**Density and mean nearest-neighbour distance across crystals that contain zinc**

For 13 crystals that contain zinc I calculated the density and mean nearest-neighbour distance with SevenNet-l3i5, using SevenNet 0.13.0, and collected the results below. Mean atomic mass is listed for reference. It follows from the formula.

| crystal | structure | density (g/cm³) | mean atomic mass (u) | mean nearest-neighbour distance (Å) |
|---|---|---|---|---|
| Zn2CdHg3Te6 | Cm | 6.492 | 134.21 | 2.770 |
| Zn4Se3S | P4/mmm | 5.865 | 66.31 | 2.584 |
| ZnFe2Ru | Heusler | 8.915 | 69.53 | 2.562 |
| ZnHg2Se2S | Cm | 6.739 | 109.43 | 2.487 |
| Mn4ZnCdS8 | F-43m | 4.428 | 46.72 | 2.347 |
| Zn4Te3O | P-43m | 5.543 | 82.54 | 2.317 |
| Ba2ZnWO6 | Fm-3m | 7.314 | 61.99 | 2.175 |
| Mg3Zn4CdO8 | R-3m | 5.692 | 35.93 | 2.156 |
| TiMnZn2O6 | P4/mmm | 4.954 | 32.96 | 2.008 |
| ZnO | zinc blende | 5.455 | 40.69 | 2.004 |
| MgZn5O6 | P3m1 | 4.997 | 37.27 | 2.001 |
| ZnSiN2 | Pna2_1 | 4.766 | 30.37 | 1.829 |
| ZnBeO2 | I-42d | 4.753 | 26.60 | 1.755 |

On the whole, mean atomic mass goes up with mean nearest-neighbour distance: where the mean nearest-neighbour distance is larger, the mean atomic mass tends to be higher too. This does not hold for Zn4Se3S and ZnHg2Se2S, though: the mean nearest-neighbour distance of Zn4Se3S is larger (2.584 Å compared with 2.487 Å), yet its mean atomic mass is lower than that of ZnHg2Se2S (66.31 u compared with 109.43 u). The mean nearest-neighbour distance runs from 1.755 Å for ZnBeO2 up to 2.770 Å for Zn2CdHg3Te6.